What follows are the calculated mean nearest-neighbour distance and surface energy of 13 films that contain antimony. The method was PBE, and the program was VASP 6.6.1.

| crystal | crystal structure | film | mean nearest-neighbour distance (Å) | surface energy (J/m²) |
|---|---|---|---|---|
| InSb(010) | Pmmn | 6.0 Å | 3.1095 | 0.14 |
| Ga2In3Sb4As(11-20) | R3m | 9.0 Å | 2.6936 | 0.36 |
| In2SbAs(100) | Pmn2_1 | 9.1 Å | 2.7163 | 0.37 |
| GaIn2Sb2P(010) | Imm2 | 20.0 Å | 2.6095 | 0.38 |
| GaIn2Sb3(010) | Imm2 | 20.7 Å | 2.7601 | 0.38 |
| In3SbAsP(100) | Imm2 | 8.9 Å | 2.6508 | 0.41 |
| AlInSbP(11-20) | P3m1 | 8.6 Å | 2.4827 | 0.44 |
| GaSb(110) | zinc blende | 6.6 Å | 2.6867 | 0.48 |
| Al5Sb2P3(11-20) | R3m | 4.1 Å | 2.3792 | 0.48 |
| BaCdSbF(100) | P4/nmm | 7.0 Å | 2.7149 | 0.48 |
| Al3Ga2Sb2As3(010) | Cm | 6.3 Å | 2.5191 | 0.59 |
| Ni2SbTe2(11-20) | P6_3/mmc | 7.8 Å | 2.5007 | 0.70 |
| RuSb2(100) | Pnnm | 6.0 Å | 2.5624 | 1.59 |

At the top of the surface energy scale sits RuSb2(100), with 1.59 J/m². At the bottom sits InSb(010), with 0.14 J/m². There is a clear tendency here. The mean nearest-neighbour distance is usually smaller when the surface energy is higher. BaCdSbF(100) and GaIn2Sb2P(010) go against this tendency. BaCdSbF(100) has the higher surface energy, 0.48 J/m² against 0.38 J/m². Yet its mean nearest-neighbour distance is larger, 2.7149 Å against 2.6095 Å. One more pair runs against the pattern, RuSb2(100) and Al5Sb2P3(11-20). Of the two, RuSb2(100) has the higher surface energy, 1.59 J/m² against 0.48 J/m². Its mean nearest-neighbour distance is still larger, at 2.5624 Å compared with 2.3792 Å for Al5Sb2P3(11-20).